Transverse speed of sound and shear modulus of crystals of space group I4/mmm

PBEsol calculations in VASP gave the transverse speed of sound and shear modulus listed here for 14 crystals of space group I4/mmm. The mean atomic mass follows directly from the formula.

```
crystal     transverse speed of sound (km/s)  mean atomic mass (u)  shear modulus (GPa)
Li3Cl2F                                3.109                    18                   21
Zr3TiH8                                2.345                    27                   30
VAl3                                   5.252                    33                  105
Sc4InN5                                5.221                    36                  144
Rb2NiO2                                1.814                    52                   13
La2ZnO4                                2.936                    58                   61
CaGe2                                  2.042                    62                   20
Zr2HfCN2                               4.412                    67                  181
W2S5O                                  2.977                    68                   44
Ti2RuMo2                               3.570                    78                  111
Cs2Rb2Br2O                             1.257                    88                    6
NbMo2                                  3.268                    95                  105
Sn4PbSe5                               2.151                   108                   31
SnPb4Se2S3                             2.011                   120                   31
```

Broadly, transverse speed of sound and shear modulus rise together, so a higher transverse speed of sound usually means a higher shear modulus. Compare Li3Cl2F and Sn4PbSe5: the transverse speed of sound is 3.109 km/s against 2.151 km/s, so higher for Li3Cl2F, but the shear modulus of Li3Cl2F, 21 GPa, is lower than the 31 GPa of Sn4PbSe5. VAl3 and Zr2HfCN2 form one more exception, as VAl3 has the higher transverse speed of sound of the two (5.252 km/s and 4.412 km/s) but a lower shear modulus (105 GPa and 181 GPa). The 4 crystals that contain oxygen have a mean transverse speed of sound of 2.246 km/s, the others one of 3.338 km/s.